Table of films that contain oxygen with their mean nearest-neighbour distance, ionisation energy and band gap

The following table collects calculated mean nearest-neighbour distance, ionisation energy and band gap for 14 films that contain oxygen. We obtain them with PBEsol in Quantum ESPRESSO.

```
crystal,crystal structure,film,mean nearest-neighbour distance (Å),ionisation energy (eV),band gap (eV)
ZrO2(101),P4_2/nmc,5.9 Å,2.0865,6.66,3.6
NbGaO4(001),C2/m,18.9 Å,1.8847,6.98,3.4
SiGeO4(100),Cmmm,6.1 Å,1.7420,8.21,3.3
ZrTiO4(110),C2/m,10.9 Å,1.8986,7.25,3.2
ZnBeO2(110),I-42d,7.5 Å,1.6771,6.32,2.7
TaNbO5(010),Cm,5.8 Å,1.8694,6.20,2.4
BaSr4O5(010),Immm,5.2 Å,2.4158,3.39,2.2
TiO2(101),P4_2/mnm,9.9 Å,1.8378,6.75,2.1
Y2O3(0001),R-3c,5.0 Å,2.0953,3.41,2.1
La3Ga3Se2O7(100),–,"8 Å, Se at the surface",2.0939,5.88,1.1
CaMnO3(100),Pnma,5.3 Å,1.8833,5.08,0.8
Cu2O(111),Pn-3m,9.8 Å,1.8286,4.86,0.6
Zn2SO(110),P4/mmm,7.1 Å,2.1800,5.20,0.5
Ag2O(111),–,"11 Å, O at the surface",2.0449,5.05,0.4
```

The ionisation energy and the band gap tend to rise together: a higher ionisation energy usually comes with a larger band gap. The tendency does not hold for Zn2SO(110) and BaSr4O5(010). Although Zn2SO(110) has a higher ionisation energy (5.20 eV against 3.39 eV), its band gap is smaller than that of BaSr4O5(010) (0.5 eV against 2.2 eV). Of all entries, SiGeO4(100) has the highest ionisation energy, at 8.21 eV, and BaSr4O5(010) the lowest ionisation energy, at 3.39 eV. A similar ionisation energy, 6.66 eV for ZrO2(101) and 6.75 eV for TiO2(101), does not bring a similar band gap. The values are 3.6 eV and 2.1 eV.